Listed here are 10 crystals of three elements with their volume per atom and density of states near the Fermi level, calculated with PBEsol in VASP 6.6.1.

```
crystal            volume per atom (Å³)  DOS within 0.2 eV of the Fermi level (states/eV per atom)
Mn3CoB4 (Pm)                       7.95                                                       0.56
AlCuW (Imma)                      13.25                                                       0.32
CrCoAs2 (Pmc2_1)                  13.54                                                       0.67
InCu2Au (P4/mmm)                  15.05                                                       0.27
Ti4Al3Si (Cmmm)                   15.23                                                       0.75
InBi3N4 (I4/mmm)                  15.58                                                       0.10
InCuAg2 (Pmn2_1)                  16.42                                                       0.32
LaZn2Ni (Cmmm)                    18.73                                                       0.66
Zn3Pt3Sn2 (R3m)                   18.82                                                       0.30
In2AuSn2 (I4/mmm)                 23.98                                                       0.42
```

We find no clear link between the density of states near the Fermi level and the volume per atom here. At 23.98 Å³, the volume per atom of In2AuSn2 is the largest in the set. The volume per atom of Mn3CoB4 is the smallest, at 7.95 Å³.